Below you'll find the density, volume per atom and formation energy of 8 crystals that contain bismuth. Everything was calculated in VASP at the rVV10 level.

| crystal | structure | density (g/cm³) | volume per atom (Å³) | formation energy (eV/atom) |
|---|---|---|---|---|
| Mg2Bi2Te5 | P-3m1 | 5.742 | 35.5 | -0.378 |
| Bi2Sb2S3 | R-3m | 6.292 | 28.6 | -0.346 |
| GeBiSb3Se7 | P3m1 | 5.950 | 27.9 | -0.286 |
| Bi5AsTe3Se3 | P3m1 | 7.416 | 32.5 | -0.260 |
| In3GeBiTe7 | P3m1 | 6.418 | 32.8 | -0.200 |
| Bi8TeSe3 | P3m1 | 8.386 | 33.6 | -0.142 |
| Ga3GeBiTe7 | P3m1 | 6.338 | 30.2 | -0.138 |
| Tl4BiSb3 | I4/mmm | 9.094 | 31.8 | 0.050 |

Sorting by density doesn't put volume per atom in any recognisable order here. Density is the mean atomic mass divided by the volume per atom. With mass in u and volume in Å³, multiply by 1.6605 to get g/cm³. The largest volume per atom in the table belongs to Mg2Bi2Te5, at 35.5 Å³, and the smallest to GeBiSb3Se7, at 27.9 Å³.